## Densities of states near the Fermi level across crystals that contain tin

The table lists the densities of states near the Fermi level of 14 crystals that contain tin, calculated with revPBE in GPAW 26.7.0. A relaxation with PBEsol provides the crystal structures used here. Unlike the other columns, the mean atomic mass follows directly from the formula.

```
crystal,structure,DOS within 0.2 eV of the Fermi level (states/eV per atom),mean atomic mass (u)
Li4SnH4,I4/m,0.15,17
VSn2SbO6,Pmm2,0.23,51
NaSnP,P4/nmm,0.47,58
Si2Sn,P6/mmm,0.51,58
Cu3Sn,P6_3/mmc,0.25,77
Ca3Y3Sn2,Pmmm,1.00,78
Ge3Sn4C,Amm2,0.17,88
Cu3Ag3Sn2,R3m,0.23,94
Ca3La3Sn2,Pmmm,0.98,97
GeSnPbC,P3m1,0.32,103
Ag2PdSn,Pm,0.36,110
CuAuSn,I4/mmm,0.29,126
InPtSn,half-Heusler,0.31,143
Ag3Au3Sn2,R3m,0.27,144
```

The mean atomic mass and the density of states near the Fermi level show no clear relation in this table.